Calculations with PBEsol in VASP 6.6.1 give the maximum atomic spin moment, density and formation energy of the 13 crystals of four elements listed here.

| crystal | structure | max. spin moment of an atom (μB) | density (g/cm³) | formation energy (eV/atom) |
|---|---|---|---|---|
| PrSc3B4O12 | R32 | 1.896 | 3.9 | -3.103 |
| EuAl9NiPd | P-6m2 | 6.601 | 4.4 | -0.380 |
| La2MnCrS6 | Fm-3m | 3.175 | 5.0 | -1.274 |
| V2SiSnO8 | Imm2 | 1.099 | 5.3 | -2.293 |
| HfTi2VO8 | C222 | 0.882 | 5.3 | -3.052 |
| NaMnFeAs2 | Cmme | 1.907 | 5.5 | -0.248 |
| CaRu2PbO6 | I-42m | 0.837 | 7.8 | -1.466 |
| SrMnPbBi | I4/mmm | 3.680 | 8.1 | -0.134 |
| Hf2TiWO8 | Pm | 0.350 | 8.5 | -3.015 |
| TiMnPb2O6 | P4/mmm | 2.679 | 8.8 | -1.941 |
| Mn4AlPd2Bi | Cm | 3.442 | 9.2 | 0.061 |
| Mn2NiPd3Ge3 | Amm2 | 3.376 | 9.3 | -0.294 |
| CrInCuRu | P4mm | 2.950 | 9.3 | 0.372 |

Crystals with a higher formation energy tend to have a larger maximum atomic spin moment as well. The trend does not hold everywhere. Compared with EuAl9NiPd, CrInCuRu has a higher formation energy (0.372 eV/atom against -0.380 eV/atom), but its maximum atomic spin moment is smaller (2.950 μB against 6.601 μB). Likewise, the maximum atomic spin moment of NaMnFeAs2 is smaller than that of La2MnCrS6 (1.907 μB and 3.175 μB), even though NaMnFeAs2 has a higher formation energy (-0.248 eV/atom and -1.274 eV/atom). The maximum atomic spin moment ranges from 0.350 μB for Hf2TiWO8 to 6.601 μB for EuAl9NiPd. The 3 crystals that contain palladium have a mean maximum atomic spin moment of 4.473 μB, compared with 1.946 μB for the others.